The following table presents the maximum zone-centre phonon frequency without LO shift, Young's modulus, elastic constant C12 and elastic constant C13 of 13 crystals of three elements, as calculated with PBEsol using the unnamed plane-wave code.

| crystal | max. phonon at Γ, no LO shift (cm⁻¹) | Young's modulus (GPa) | C12 (GPa) | C13 (GPa) |
|---|---|---|---|---|
| MgMoO4 (I4_1/a) | 856.4 | 41 | 71 | 78.49 |
| AlCuO2 (P6_3/mmc) | 834.9 | 216 | 77 | 94.60 |
| Ta2RuN3 (P-62m) | 740.7 | 273 | 333 | 178.25 |
| YAlO3 (R32) | 694.7 | 204 | 155 | 122.29 |
| Al2GeC (P6_3/mmc) | 604.9 | 186 | 91 | 18.01 |
| BeCd2Se3 (P3m1) | 537.6 | 50 | 40 | 41.27 |
| Ta2Al3Rh (P6_3/mmc) | 534.6 | 276 | 101 | 127.72 |
| Al3Ga2As5 (R3m) | 378.2 | 103 | 44 | 35.90 |
| PdMoSi2 (P4/mmm) | 341.2 | 100 | 199 | 137.91 |
| Mn4Co3Pt (P4/mmm) | 317.0 | 269 | 156 | 161.76 |
| BaNiIr2 (R3m) | 240.8 | 112 | 132 | 18.33 |
| NiAg2Sn (P4/nmm) | 203.4 | 86 | 88 | 110.00 |
| CuAgI2 (P3m1) | 144.4 | 28 | 32 | 31.73 |

The elastic constant C12 and the Young's modulus vary largely in the same direction: a higher elastic constant C12 usually coincides with a higher Young's modulus. PdMoSi2 and AlCuO2 do not follow the tendency. The elastic constant C12 is 199 GPa for PdMoSi2 and 77 GPa for AlCuO2, so higher for PdMoSi2, while the Young's modulus of PdMoSi2 (100 GPa) is lower than that of AlCuO2 (216 GPa). Of all the entries, Ta2Al3Rh shows the highest Young's modulus (276 GPa), while CuAgI2 shows the lowest Young's modulus (28 GPa).